## Crystals that contain selenium, calculated density of states near the Fermi level, density and mean nearest-neighbour distance

The table lists the density of states near the Fermi level, density and mean nearest-neighbour distance of 9 crystals that contain selenium, as calculated with PBE in GPAW.

| crystal | DOS within 0.2 eV of the Fermi level (states/eV per atom) | density (g/cm³) | mean nearest-neighbour distance (Å) |
|---|---|---|---|
| ZnCu3Se3S (Pm) | 0.752 | 5.3 | 2.3380 |
| FeAuSe2 (R3m) | 1.063 | 7.0 | 2.4309 |
| TaSbSe5 (I4mm) | 0.456 | 3.5 | 2.5091 |
| VBiSe4 (Cm) | 0.443 | 6.1 | 2.5561 |
| CuSe (rock salt) | 0.534 | 6.9 | 2.5743 |
| VSe (NiAs type) | 0.746 | 6.1 | 2.6134 |
| HfSnSe4 (Cmmm) | 0.204 | 6.2 | 2.6672 |
| Cd2TeSe (Amm2) | 0.173 | 6.3 | 2.7601 |
| Cd2SnSe3 (I4/mmm) | 0.192 | 6.5 | 2.8540 |

Density of states near the Fermi level and mean nearest-neighbour distance tend to run in opposite directions: where the density of states near the Fermi level is higher, the mean nearest-neighbour distance is mostly smaller. This does not hold for every pair. VSe has a higher density of states near the Fermi level than TaSbSe5 (0.746 states/eV per atom against 0.456 states/eV per atom), but a larger mean nearest-neighbour distance (2.6134 Å against 2.5091 Å). The largest mean nearest-neighbour distance in the table is found for Cd2SnSe3 (2.8540 Å), the smallest for ZnCu3Se3S (2.3380 Å).